**Computed elastic constant C44, Poisson's ratio and formation energy of crystals of space group Pm-3m**

I calculated the elastic constant C44, Poisson's ratio and formation energy of 9 crystals of space group Pm-3m with PET-OMAD-S in UPET, and the results are in the table below.

| crystal | C44 (GPa) | Poisson's ratio | formation energy (eV/atom) |
|---|---|---|---|
| Ti3AlGe | 9.1 | 0.34 | 0.2271 |
| Sc3GaSi | 21.6 | 0.23 | -0.1939 |
| Sc3GaGe | 21.9 | 0.24 | -0.2122 |
| Ti3AlB | 67.5 | 0.23 | -0.3992 |
| Sc3GaC | 72.2 | 0.18 | -0.7155 |
| Sc3AlC | 76.7 | 0.17 | -0.6260 |
| HfTa3C4 | 116.6 | 0.27 | -0.7920 |
| ScIn3N4 | 124.5 | 0.25 | -0.3599 |
| Hf4CN3 | 137.2 | 0.23 | -1.7562 |

The elastic constant C44 ranges from 9.1 GPa for Ti3AlGe to 137.2 GPa for Hf4CN3. As a rule, a higher formation energy goes with a lower elastic constant C44 in this table, with some exceptions. Compare ScIn3N4 and Sc3GaC: the formation energy is higher for ScIn3N4 (-0.3599 eV/atom, against -0.7155 eV/atom), but the elastic constant C44 is higher (124.5 GPa, against 72.2 GPa). If you separate the 4 crystals that contain carbon from the others, the mean elastic constant C44 comes to 100.7 GPa for them and 48.9 GPa for the rest. No uniform trend of the elastic constant C44 accompanies the steps down the group in Sc3GaC 72.2 GPa, Sc3GaSi 21.6 GPa, Sc3GaGe 21.9 GPa.